Computed density, volume per atom and density of states near the Fermi level of crystals of space group P4/nmm

Listed here are 12 crystals of space group P4/nmm together with their density, volume per atom and density of states near the Fermi level. The calculations used PBEsol as implemented in GPAW. Unlike the other columns, the mean atomic mass needs no calculation beyond the formula.

```
crystal   mean atomic mass (u)  density (g/cm³)  volume per atom (Å³)  DOS within 0.2 eV of the Fermi level (states/eV per atom)
ZrTl                       148            10.75                  22.8                                                        1.2
TaSiAs                      95             9.90                  15.9                                                        0.2
VRuN                        55             8.90                  10.3                                                        0.8
MnAlPb                      96             8.84                  18.1                                                        0.5
MnFe                        55             8.49                  10.8                                                        1.3
LuTiGe                      98             8.47                  19.3                                                        0.9
CaMnBi2                    128             8.18                  26.0                                                        0.3
ZnInSb                     101             7.02                  23.8                                                        0.4
AlNi                        43             5.77                  12.3                                                        0.6
In2PF                       70             5.60                  20.7                                                        0.2
CaZn2Ga2                    62             5.54                  18.6                                                        0.3
LiAlSi                      21             1.95                  17.6                                                        0.2
```

At the top of the range in volume per atom stands CaMnBi2 with 26.0 Å³. At the bottom stands VRuN with 10.3 Å³. On the whole, volume per atom follows mean atomic mass: where the mean atomic mass is higher, the volume per atom tends to be larger. Compare VRuN with LiAlSi. VRuN has the higher mean atomic mass, 55 u against 21 u, and still its volume per atom of 10.3 Å³ is smaller than the 17.6 Å³ of LiAlSi. TaSiAs and CaZn2Ga2 are another exception. TaSiAs has the higher mean atomic mass (95 u against 62 u), yet its volume per atom is smaller, at 15.9 Å³ compared with 18.6 Å³.